**Computed band gap, volume per atom and formation energy for crystals of space group R3m that contain nitrogen**

For 10 crystals of space group R3m that contain nitrogen, the table reports the band gap, volume per atom and formation energy as calculated with vdW-DF-C09 in SIESTA. The mean atomic mass listed here derives from the formula and needs no calculation.

```
crystal     band gap (eV)  volume per atom (Å³)  formation energy (eV/atom)  mean atomic mass (u)
ZnSiN2               0.71                 10.56                      -0.808                 30.37
CdSiN2               0.00                 12.31                      -0.397                 42.13
Al2PN                0.00                 15.29                      -0.799                 24.74
GaIn3As2N2           0.00                 20.66                      -0.017                 74.01
NaCNO                4.43                 13.84                      -1.091                 16.25
Ge2SiN4              1.72                  9.66                      -0.576                 32.77
SiGe4SnN8            1.26                 10.55                      -0.299                 39.24
MgSiN2               1.41                 11.03                      -1.129                 20.10
Ga2In2AsN3           0.00                 16.43                      -0.226                 60.75
GaIn4As3N2           0.00                 22.21                      -0.057                 78.18
```

A higher mean atomic mass generally goes along with a smaller band gap in this table, although the trend is not strict. Against the trend, the band gap of SiGe4SnN8 is larger than that of Al2PN, 1.26 eV against 0.00 eV, although its mean atomic mass is higher, 39.24 u against 24.74 u. The mean band gap is 0.00 eV for the 3 crystals that contain indium and 1.36 eV for all other entries.